## The elastic constant C12 and elastic constant C44 of crystals of space group R3m from calculation

For 11 crystals of space group R3m, the elastic constant C12 and elastic constant C44 were computed with VASP using PBEsol. The values are collected in the table below.

```
crystal     C12 (GPa)  C44 (GPa)
YAlO3          125.14        114
SiSnC2          88.97        100
AlB4As4N        61.14         94
Al5As3P2        50.14         37
Ga3In2P5        45.92         36
Al4InAs3P2      47.46         33
AlGa3Sb4        32.22         27
Zn3CdSeS3       53.93         23
ZnHgS2          47.39         21
Hg2TeS          36.75         11
ScGaAsP         46.52          0
```

The elastic constant C12 ranges from 32.22 GPa for AlGa3Sb4 to 125.14 GPa for YAlO3. Crystals with a higher elastic constant C12 tend to have a higher elastic constant C44 as well. A comparison of Zn3CdSeS3 with Ga3In2P5 runs the other way. With 53.93 GPa against 45.92 GPa, the elastic constant C12 of Zn3CdSeS3 is higher, while its elastic constant C44, 23 GPa against 36 GPa, is lower.